Bulk modulus and volume per atom of crystals of space group P4/mmm

The table below lists bulk modulus and volume per atom for 9 crystals of space group P4/mmm, all calculated with PW91 in VASP.

```
crystal  bulk modulus (GPa)  volume per atom (Å³)
Mg2AsH                 59.5                 16.46
Nb3W                  201.3                 17.66
SnPbSe2                49.6                 28.88
AuPt                  188.0                 16.83
NaBi                   29.6                 29.20
LiBi                   35.4                 24.20
ScInN2                179.4                 12.33
SnPbTe2                40.9                 34.17
PbSnS2                 55.8                 25.98
```

By and large, the volume per atom is smaller for crystals whose bulk modulus is higher. An exception shows up with Nb3W, whose bulk modulus of 201.3 GPa is higher than that of Mg2AsH (59.5 GPa). Its volume per atom, 17.66 Å³, is nonetheless larger than the 16.46 Å³ of Mg2AsH. SnPbSe2 and LiBi break the pattern as well. The bulk modulus of SnPbSe2 is higher, at 49.6 GPa compared with 35.4 GPa, but its volume per atom (28.88 Å³) is larger than that of LiBi (24.20 Å³).